This table holds calculated band gaps for 9 crystals that contain beryllium. The calculations were done in Elk 10.4.9 at the PBEsol level. All structures come from a preceding relaxation carried out with r2SCAN. Unlike the other columns, the mean atomic mass is taken from the formula, not from the calculations. As a rule, PBEsol yields band gaps below the measured values.

| crystal | mean atomic mass (u) | band gap (eV) |
|---|---|---|
| ZnBeHgS3 (P3m1) | 62 | 0.8 |
| BaBe2Sb2 (I4/mmm) | 80 | 0.0 |
| NaBeP (P6_3/mmc) | 21 | 1.4 |
| NaBeAs (P6_3/mmc) | 36 | 1.3 |
| NaBeSb (P6_3/mmc) | 51 | 0.9 |
| BeS (zinc blende) | 21 | 3.0 |
| BeCu3S4 (P-43m) | 41 | 0.0 |
| BeCu3Te4 (P-43m) | 89 | 0.0 |
| NaBeBi (P6_3/mmc) | 80 | 0.7 |

As a rule, the mean atomic mass is lower where the band gap is larger, though the rule is not strict. The tendency does not hold for ZnBeHgS3 and BeCu3S4. With 0.8 eV against 0.0 eV, ZnBeHgS3 has the larger band gap, but with 62 u against 41 u, its mean atomic mass is higher. Along NaBeP 1.4 eV, NaBeAs 1.3 eV, NaBeSb 0.9 eV, NaBeBi 0.7 eV, where only one element moves down its group, the band gap falls step by step.